Crystals of space group I4/mmm: density, volume per atom and density of states near the Fermi level

Below are the density, volume per atom and density of states near the Fermi level of 9 crystals of space group I4/mmm. The values are results of PBE calculations carried out with GPAW 26.7.0.

```
crystal   density (g/cm³)  volume per atom (Å³)  DOS within 0.2 eV of the Fermi level (states/eV per atom)
Cd2SnSe3             6.46                 24.86                                                      0.192
NaGa4                4.79                 20.93                                                      0.249
Zn2SnTe3             6.54                 26.77                                                      0.304
YRu2P2               7.44                 15.75                                                      0.390
HfNb2N3             10.07                 11.17                                                      0.417
TiNb2N3              7.35                 10.38                                                      0.470
SrCr2As2             5.62                 20.19                                                      0.686
LuPb2               11.38                 28.67                                                      0.873
KNi2Se2              5.09                 20.51                                                      1.196
```

No clear relation between the density of states near the Fermi level and the density can be seen in this table. With 11.38 g/cm³, LuPb2 has the highest density in the table, while NaGa4 has the lowest, 4.79 g/cm³.